How crystals of two elements compare in volume per atom and density

For 9 crystals of two elements, we calculated the volume per atom and density with r2SCAN+SOC, using the unnamed plane-wave code, and gathered the results in the table. The average atomic mass comes from the chemical formula rather than from the calculations.

| crystal | structure | volume per atom (Å³) | mean atomic mass (u) | density (g/cm³) |
|---|---|---|---|---|
| Ti2Ni | I4/mcm | 14.70 | 51.5 | 5.817 |
| LaCu2 | P6/mmm | 20.60 | 88.7 | 7.147 |
| W2C | Pbcn | 12.43 | 126.6 | 16.907 |
| Ta5Nb | R-3m | 18.53 | 166.3 | 14.904 |
| Zr4O | Pm-3m | 18.82 | 76.2 | 6.721 |
| GaSn | wurtzite | 28.39 | 94.2 | 5.510 |
| WMo | Fd-3m | 15.78 | 139.9 | 14.718 |
| Mo2P3 | P-6m2 | 15.58 | 57.0 | 6.073 |
| Si11Pb | P3m1 | 21.43 | 43.0 | 3.333 |

No crystal in the table exceeds the density of W2C, at 16.907 g/cm³, and none falls below that of Si11Pb, at 3.333 g/cm³. Crystals with a higher density tend to have a higher mean atomic mass as well, though not in every case. The trend does not hold for Zr4O and GaSn. With 6.721 g/cm³ against 5.510 g/cm³, Zr4O is the one whose density is higher, but its mean atomic mass is lower (76.2 u against 94.2 u). Why is GaSn less dense than Zr4O when its atoms are heavier? The larger volume per atom, 28.39 Å³ against 18.82 Å³, explains it. Density is simply mean atomic mass divided by volume per atom, and here the volume wins.